### Crystals of space group P6_3/mmc: lattice parameter a, density and minimum direct gap

We calculate the lattice parameter a, density and minimum direct gap of 11 crystals of space group P6_3/mmc with r2SCAN+rVV10+SOC, running the unnamed code, and collect the results in this table. Unlike the other columns, the mean atomic mass follows from the formula rather than from the calculations.

| crystal | a (Å) | mean atomic mass (u) | density (g/cm³) | minimum direct gap (eV) |
|---|---|---|---|---|
| MoS2 | 3.17 | 53 | 4.902 | 1.7 |
| WS2 | 3.17 | 83 | 7.580 | 1.7 |
| WO2 | 2.81 | 72 | 10.551 | 1.6 |
| ScInS2 | 3.71 | 56 | 4.202 | 1.6 |
| MoSe2 | 3.31 | 85 | 6.806 | 1.4 |
| WSe2 | 3.30 | 114 | 9.158 | 1.4 |
| InS | 3.87 | 73 | 4.618 | 1.3 |
| MoTe2 | 3.54 | 117 | 7.569 | 1.0 |
| InSe | 4.02 | 97 | 5.444 | 0.8 |
| WTe2 | 3.54 | 146 | 9.465 | 0.8 |
| InTe | 4.31 | 121 | 5.601 | 0.7 |

At 4.31 Å, the lattice parameter a of InTe is the largest in the table. WO2 sits at the other end with 2.81 Å. As a rule, though not without exceptions, the lattice parameter a is smaller where the minimum direct gap is larger.

The tendency does not hold for InS and WTe2. Although InS has a larger minimum direct gap (1.3 eV, against 0.8 eV for WTe2), its lattice parameter a of 3.87 Å is larger than the 3.54 Å of WTe2. Averaged over the 4 crystals that contain indium, the lattice parameter a comes to 3.98 Å. The other crystals give a mean of 3.26 Å. The series WO2 2.81 Å, WS2 3.17 Å, WSe2 3.30 Å, WTe2 3.54 Å replaces one element by the next one down its group, and the lattice parameter a grows at every step.